The table below lists 10 crystals of space group R-3m with their bulk modulus and volume per atom, all calculated with PBE+D3(BJ) in GPAW 26.7.0.

```
crystal	bulk modulus (GPa)	volume per atom (Å³)
MoS2	58.7	16.832
P	58.5	14.977
Bi2Se3	39.9	28.094
Sb2S3	38.3	23.519
Bi2Te3	38.2	33.426
GaS	35.3	21.783
CdCl2	22.1	24.854
CdBr2	19.4	28.996
CdI2	17.8	35.606
MgI2	17.8	33.629
```

For CdCl2 22.1 GPa, CdBr2 19.4 GPa, CdI2 17.8 GPa, which differ only in one element from the same group, the bulk modulus decreases from each crystal to the next. There is a general tendency for the bulk modulus to be lower in crystals whose volume per atom is larger. An exception appears with Bi2Se3 and GaS. The bulk modulus of Bi2Se3 is higher (39.9 GPa, against 35.3 GPa for GaS), even though Bi2Se3 has the larger volume per atom (28.094 Å³, against 21.783 Å³). The mean bulk modulus is 19.8 GPa among the 3 crystals that contain cadmium and 41.0 GPa among the rest. The volume per atom of Bi2Te3 (33.426 Å³) is close to that of MgI2 (33.629 Å³). Their bulk modulus, however, is quite different, 38.2 GPa for Bi2Te3 and 17.8 GPa for MgI2.